The table below lists the ionisation energy, minimum direct gap and electron affinity of 13 films that contain aluminium, which I calculated with TPSS in VASP. Before these calculations, all structures had been relaxed with PBEsol.

| crystal | crystal structure | film | ionisation energy (eV) | minimum direct gap (eV) | electron affinity (eV) |
|---|---|---|---|---|---|
| AlGa2SbP2(11-20) | – | 8 Å, Sb at the surface | 5.0 | 1.27 | 4.09 |
| AlSb(110) | zinc blende | 4.4 Å | 5.2 | 1.67 | 3.69 |
| Al2Ga4SbAsP4(11-20) | – | 8 Å, As at the surface | 5.2 | 1.30 | 4.15 |
| Ga3AlAs4(11-20) | P3m1 | 10.0 Å | 5.2 | 1.55 | 3.88 |
| Al2PN(11-20) | R3m | 6.9 Å | 5.3 | 1.56 | 3.75 |
| AlGa2In2P5(010) | Imm2 | 4.0 Å | 5.4 | 1.77 | 3.62 |
| Al3Ga2As3P2(100) | Imm2 | 4.0 Å | 5.5 | 1.89 | 3.56 |
| Al2GaAs3(100) | I-4m2 | 4.0 Å | 5.5 | 1.90 | 3.65 |
| Al5As2P3(11-20) | R3m | 7.9 Å | 5.6 | 1.53 | 4.34 |
| GaAlP2(11-20) | P3m1 | 3.8 Å | 5.9 | 2.29 | 3.72 |
| Al2O3(11-20) | R-3c | 9.5 Å | 7.0 | 3.53 | 3.43 |
| AlCoO3(0001) | R-3 | 8.6 Å | 7.1 | 1.66 | 5.41 |
| AlPO4(100) | I-4 | 10.1 Å | 8.4 | 4.28 | 4.16 |

I see a tendency for the ionisation energy to follow the minimum direct gap: where the minimum direct gap is larger, the ionisation energy is mostly higher too. I find that AlSb(110) and Al5As2P3(11-20) break the tendency. AlSb(110) has the larger minimum direct gap (1.67 eV to 1.53 eV), while its ionisation energy, 5.2 eV, is lower than that of Al5As2P3(11-20), 5.6 eV.